# Calculated distance to the site's neighbours, change in volume per atom, substitution energy and density of states near the Fermi level of silver-doped crystals

Unnamed-code calculations at the HSE06 level gave the distance to the site's neighbours, change in volume per atom, substitution energy and density of states near the Fermi level of 11 silver-doped crystals shown in the table.

| crystal | crystal structure | defect | mean distance to neighbours (Å) | change in volume (%) | substitution energy (eV) | DOS within 0.4 eV of the Fermi level (states/eV per atom) |
|---|---|---|---|---|---|---|
| GaPt5P | P4/mmm | Ag-doped, cell of 28 atoms | 2.840 | 0.76 | 2.1 | 0.222 |
| Ti2Pd | I4/mmm | Ag-doped, cell of 27 atoms | 2.782 | 1.02 | 1.7 | 0.513 |
| RuSi | CsCl type | Ag-doped, cell of 32 atoms | 2.595 | 1.80 | 4.9 | 0.200 |
| CaCuO2 | P4/mmm | Ag-doped, cell of 32 atoms | 2.619 | 0.45 | 6.6 | 0.162 |
| Ba2MgGa7 | P-4m2 | Ag-doped, cell of 40 atoms | 2.680 | -0.46 | 0.2 | 0.257 |
| CuAu | P4/mmm | Ag-doped, cell of 32 atoms | 2.769 | 0.05 | 0.2 | 0.218 |
| Ba3Zn2Au2P4 | P-3m1 | Ag-doped, cell of 44 atoms | 2.655 | 0.23 | 0.5 | 0.055 |
| In3Au4Sn3 | P3m1 | Ag-doped, cell of 30 atoms | 2.876 | 0.20 | 0.6 | 0.324 |
| Cu3Pd | Cu3Au type | Ag-doped, cell of 32 atoms | 2.654 | 0.57 | 0.7 | 0.214 |
| AlPt3 | P4/mbm | Ag-doped, cell of 32 atoms | 2.835 | 0.46 | 0.8 | 0.378 |
| CuPd | CsCl type | Ag-doped, cell of 32 atoms | 2.632 | 0.39 | 0.2 | 0.236 |

The distance to the site's neighbours ranges from 2.595 Å for Ag-doped RuSi to 2.876 Å for Ag-doped In3Au4Sn3. There is a tendency for the density of states near the Fermi level to be higher in crystals whose distance to the site's neighbours is larger. One exception is Ag-doped GaPt5P. Its distance to the site's neighbours is larger than that of Ag-doped Ti2Pd (2.840 Å against 2.782 Å), but its density of states near the Fermi level, 0.222 states/eV per atom, is lower than that of Ag-doped Ti2Pd, 0.513 states/eV per atom. The defect energies refer to neutral defects, with atoms exchanged with the pure elements.